The table lists the ionisation energy and minimum direct gap of 15 films that contain aluminium, all calculated with HSE06 in VASP 6.6.1. All crystals were taken in structures that had already been relaxed with PBEsol.

| crystal | crystal structure | film | ionisation energy (eV) | minimum direct gap (eV) |
|---|---|---|---|---|
| AlAgSeS(010) | Cc | 8.2 Å | 6.43 | 2.950 |
| AlH3(11-20) | R-3c | 6.6 Å | 6.97 | 3.890 |
| YAlN2(11-20) | R-3m | 9.6 Å | 3.95 | 2.426 |
| Al4AsP3(010) | Cm | 3.9 Å | 6.42 | 3.030 |
| Sc2Al5N7(110) | – | 11 Å, Sc at the surface | 4.06 | 2.535 |
| AlN(110) | – | 11 Å, Al at the surface | 6.46 | 4.007 |
| ScAlN2(010) | Pmmn | 6.5 Å | 4.61 | 2.474 |
| AlIn2SbAs2(11-20) | P3m1 | 8.6 Å | 5.33 | 1.707 |
| Zn7Al7Sb2P5S7(11-20) | – | 13 Å, Sb at the surface | 5.99 | 2.416 |
| AlInSbP(11-20) | P3m1 | 8.5 Å | 5.53 | 2.053 |
| Al3GaSb3P(010) | Cm | 10.6 Å | 5.31 | 1.448 |
| AlP(11-20) | wurtzite | 5.8 Å | 6.27 | 2.266 |
| LiAlO2(001) | P4_12_12 | 7.8 Å | 7.48 | 5.404 |
| Al2TeC(11-20) | R3m | 9.1 Å | 4.84 | 1.262 |
| Al2O3(0001) | R-3c | 13.0 Å | 7.89 | 6.475 |

Where the minimum direct gap was larger, the ionisation energy was usually higher too. Sc2Al5N7(110) and AlInSbP(11-20) went against this. With a minimum direct gap of 2.535 eV, Sc2Al5N7(110) exceeded AlInSbP(11-20), at 2.053 eV, yet the ionisation energy of Sc2Al5N7(110) was 4.06 eV and thus lower than the 5.53 eV of AlInSbP(11-20).